Here we look at 10 crystals of space group R-3m. For each one the table gives density, elastic constant C33 and elastic constant C44, calculated with PET-MAD-S 1.6 using UPET.

\begin{tabular}{lrrr}
\hline
crystal & density (g/cm³) & C33 (GPa) & C44 (GPa) \\
\hline
Mo2SiC & 7.6 & 442.03 & 123.1 \\
Si2CN & 3.9 & 569.96 & 117.2 \\
Nb3N2 & 8.1 & 329.55 & 74.1 \\
NaAsF4 & 3.8 & 82.67 & 34.2 \\
Mo2P2O & 4.9 & 353.88 & 31.3 \\
Li4AsF & 2.5 & 79.65 & 26.4 \\
Hf3PtS8 & 6.1 & 99.28 & 20.1 \\
Zn2Au3 & 14.5 & 166.66 & 17.7 \\
Cs2ClF & 3.9 & 28.60 & 13.8 \\
BaCaCl2F2 & 3.3 & 29.47 & 13.7 \\
\hline
\end{tabular}

Most crystals with a higher elastic constant C33 also have a higher elastic constant C44. This is a tendency, not a strict rule. The tendency does not hold everywhere. Take Zn2Au3 and NaAsF4. The elastic constant C33 of Zn2Au3 is 166.66 GPa and that of NaAsF4 is 82.67 GPa, so Zn2Au3 has the higher elastic constant C33. Even so, the elastic constant C44 of Zn2Au3 is lower than that of NaAsF4, 17.7 GPa compared with 34.2 GPa.

It helps to look at a subset. Among the crystals, 4 contain fluorine. Their mean elastic constant C44 is 22.0 GPa, against 63.9 GPa for the remaining ones. For the elastic constant C44, the two ends of the range are Mo2SiC and BaCaCl2F2. Mo2SiC sits at the top with 123.1 GPa, and BaCaCl2F2 sits at the bottom with 13.7 GPa.